Poisson's ratio, longitudinal speed of sound, transverse speed of sound and shear modulus in crystals that contain zinc, calculated values

Each row gives one of 9 crystals that contain zinc, with the Poisson's ratio, longitudinal speed of sound, transverse speed of sound and shear modulus calculated with PET-OMat-S in UPET 0.3.1.

| crystal | Poisson's ratio | longitudinal speed of sound (km/s) | transverse speed of sound (km/s) | shear modulus (GPa) |
|---|---|---|---|---|
| Cs2ZnPbBr6 (P4/mmm) | 0.32 | 2.6 | 1.3 | 8.07 |
| La3Zn2Tl (P-3m1) | 0.32 | 3.0 | 1.5 | 17.05 |
| Zn3CdHgTe5 (Cm) | 0.30 | 3.3 | 1.7 | 18.03 |
| ZnAlPdPt5 (I2_12_12_1) | 0.36 | 4.1 | 1.9 | 60.71 |
| Zn4Hg2SeS5 (P3m1) | 0.33 | 4.0 | 2.0 | 22.44 |
| Mn3ZnF8 (P-42m) | 0.39 | 5.1 | 2.2 | 20.18 |
| Zn5HgS6 (Pm) | 0.30 | 4.7 | 2.5 | 29.81 |
| ZnSiSbAs (C2) | 0.25 | 4.5 | 2.6 | 32.78 |
| ZnGa2CdCu2S6 (P1) | 0.31 | 5.0 | 2.6 | 29.82 |

At 60.71 GPa, the shear modulus of ZnAlPdPt5 is the highest in the table. That of Cs2ZnPbBr6, at 8.07 GPa, is the lowest. Where the shear modulus is higher, the transverse speed of sound is usually higher as well. Compared with Zn5HgS6, ZnAlPdPt5 has the higher shear modulus (60.71 GPa against 29.81 GPa) and still the lower transverse speed of sound (1.9 km/s against 2.5 km/s).